For 6 crystals of space group P4/mmm, the band gaps were calculated with revPBE using FLEUR MaX-R8.1. The results are collected in the following table. The structures used here are those obtained from a relaxation with LDA. The mean atomic mass is not a product of the calculations. It is fixed by the chemical formula.

```
crystal   band gap (eV)  mean atomic mass (u)
MgCdTe2            0.00                  98.0
Mg3ZnSe4           0.45                  56.8
ScInN2             0.78                  46.9
CsPbI2Br           1.17                 134.8
Mg3ZnS4            1.19                  33.3
Mg3ZnO4            2.92                  25.3
```

Mg3ZnO4 shows the largest band gap, 2.92 eV, whereas MgCdTe2 shows the smallest, 0.00 eV. Crystals with a larger band gap tend to have a lower mean atomic mass. CsPbI2Br and Mg3ZnSe4 run against this tendency. CsPbI2Br has the larger band gap of the two (1.17 eV against 0.45 eV), yet its mean atomic mass is higher (134.8 u against 56.8 u).